For 6 films with (100) faces that contain oxygen we calculated the ionisation energy, electron affinity and band gap with PBE+D3(BJ) in Quantum ESPRESSO, and the results are in the table below. These calculations start from structures that had already been relaxed with PBEsol.

| crystal | crystal structure | film | ionisation energy (eV) | electron affinity (eV) | band gap (eV) |
|---|---|---|---|---|---|
| BaSrO4(100) | Pmn2_1 | 10.1 Å | 3.39 | 1.0 | 2.39 |
| Ba2CaB2O6(100) | C2/m | 12.6 Å | 4.01 | 1.0 | 2.96 |
| MgSiO3(100) | C2/m | 18.5 Å | 7.70 | 3.1 | 4.58 |
| CaLi2GeO4(100) | I-42m | 12.8 Å | 7.02 | 3.4 | 3.61 |
| SiGeO4(100) | P2_1 | 4.4 Å | 8.34 | 4.1 | 4.27 |
| GeO2(100) | rutile | 17.7 Å | 8.26 | 6.3 | 1.94 |

The ionisation energy ranges from 3.39 eV for BaSrO4(100) up to 8.34 eV for SiGeO4(100). There is a rough trend that the ionisation energy is higher where the electron affinity is larger. CaLi2GeO4(100) and MgSiO3(100) do not follow this. The electron affinity of CaLi2GeO4(100) is larger (3.4 eV versus 3.1 eV), but its ionisation energy of 7.02 eV is lower than the 7.70 eV of MgSiO3(100). If we split the table, the 3 crystals that contain germanium average 7.87 eV in ionisation energy, and the remaining ones 5.03 eV.